## Lattice parameter a, formation energy and band gap for a set of crystals of space group P4/m that contain iodine

The calculations used PBE in VASP and cover 10 crystals of space group P4/m that contain iodine. For each, the table gives the lattice parameter a, formation energy and band gap.

```json
[
  {"crystal": "LiCu2SbI6", "a (Å)": 8.366, "formation energy (eV/atom)": -0.10, "band gap (eV)": 0.278},
  {"crystal": "LiAu2SbI6", "a (Å)": 8.413, "formation energy (eV/atom)": -0.11, "band gap (eV)": 0.191},
  {"crystal": "Ag2SnPbI6", "a (Å)": 8.537, "formation energy (eV/atom)": -0.25, "band gap (eV)": 0.000},
  {"crystal": "LiAg2SbI6", "a (Å)": 8.308, "formation energy (eV/atom)": -0.33, "band gap (eV)": 0.244},
  {"crystal": "Tl2SnPbI6", "a (Å)": 8.589, "formation energy (eV/atom)": -0.68, "band gap (eV)": 1.091},
  {"crystal": "Li2SnPbI6", "a (Å)": 8.563, "formation energy (eV/atom)": -0.73, "band gap (eV)": 1.148},
  {"crystal": "Na2SnPbI6", "a (Å)": 8.576, "formation energy (eV/atom)": -0.85, "band gap (eV)": 1.109},
  {"crystal": "KNa2SbI6", "a (Å)": 8.770, "formation energy (eV/atom)": -0.90, "band gap (eV)": 0.277},
  {"crystal": "Cs2GePbI6", "a (Å)": 8.626, "formation energy (eV/atom)": -1.04, "band gap (eV)": 1.029},
  {"crystal": "Cs2SnPbI6", "a (Å)": 8.797, "formation energy (eV/atom)": -1.11, "band gap (eV)": 1.038}
]
```

A larger lattice parameter a generally goes with a lower formation energy, although not in every case. LiAu2SbI6 and LiAg2SbI6 run against this tendency. LiAu2SbI6 has the larger lattice parameter a of the two (8.413 Å against 8.308 Å), yet its formation energy is higher (−0.11 eV/atom against −0.33 eV/atom). Separating the 4 crystals that contain lithium from the rest gives mean lattice parameter a values of 8.412 Å and 8.649 Å, respectively. The lattice parameter a is largest for Cs2SnPbI6 and smallest for LiAg2SbI6.

Not all crystals considered here are necessarily possible to make. Some exist only on paper, and calculations of this kind do not decide the question.